I ran PBEsol calculations in GPAW 26.7.0 for 6 crystals that contain caesium. The table gives their maximum atomic spin moment and density of states near the Fermi level. The crystal structures had been relaxed beforehand with PBE, a different method from the one used here. The mean atomic mass was not calculated. It is read off from the formula of each crystal.

| crystal | max. spin moment of an atom (μB) | DOS within 0.2 eV of the Fermi level (states/eV per atom) | mean atomic mass (u) |
|---|---|---|---|
| Cs2MoBr3Cl3 (R3m) | 1.6 | 0.7 | 78.65 |
| CsMn2P2 (I4/mmm) | 1.8 | 0.7 | 60.95 |
| CsLuMn2O6 (P-6m2) | 2.6 | 0.2 | 51.38 |
| Cs2NaMnF6 (Fm-3m) | 3.6 | 0.5 | 45.77 |
| Cs2BaTiS4 (P-3m1) | 0.6 | 0.9 | 72.41 |
| Cs2MnAuCl6 (P-3m1) | 4.0 | 0.6 | 73.04 |

For maximum atomic spin moment, Cs2MnAuCl6 is at the top with 4.0 μB. Cs2BaTiS4 is at the bottom with 0.6 μB. Density of states near the Fermi level and maximum atomic spin moment mostly move in opposite directions. Where the density of states near the Fermi level is higher, the maximum atomic spin moment is usually smaller. Cs2MnAuCl6 and CsLuMn2O6 go against this. Cs2MnAuCl6 has the higher density of states near the Fermi level, 0.6 states/eV per atom against 0.2 states/eV per atom. Yet its maximum atomic spin moment is larger, 4.0 μB against 2.6 μB.